Calculations with r2SCAN in VASP gave density of states near the Fermi level and mean nearest-neighbour distance for 7 crystals of the Cu3Au type. The results are listed below. The mean atomic mass comes from the formula, not from the calculations.

```
crystal  DOS within 0.2 eV of the Fermi level (states/eV per atom)  mean atomic mass (u)  mean nearest-neighbour distance (Å)
TlHg3                                                          0.3                   202                                 3.39
LaTl3                                                          0.5                   188                                 3.44
Ta3Sn                                                          0.9                   165                                 2.98
GdSn3                                                          0.5                   128                                 3.32
Cr3Ge                                                          1.1                    57                                 2.57
VCo3                                                           0.7                    57                                 2.46
V3Cu                                                           1.6                    54                                 2.63
```

A higher mean atomic mass mostly goes with a larger mean nearest-neighbour distance. VCo3 does not follow this. Its mean atomic mass is higher than that of V3Cu, 57 u against 54 u. Yet its mean nearest-neighbour distance is smaller: 2.46 Å against 2.63 Å. LaTl3 has the largest mean nearest-neighbour distance in the table, 3.44 Å. The smallest mean nearest-neighbour distance belongs to VCo3, with 2.46 Å.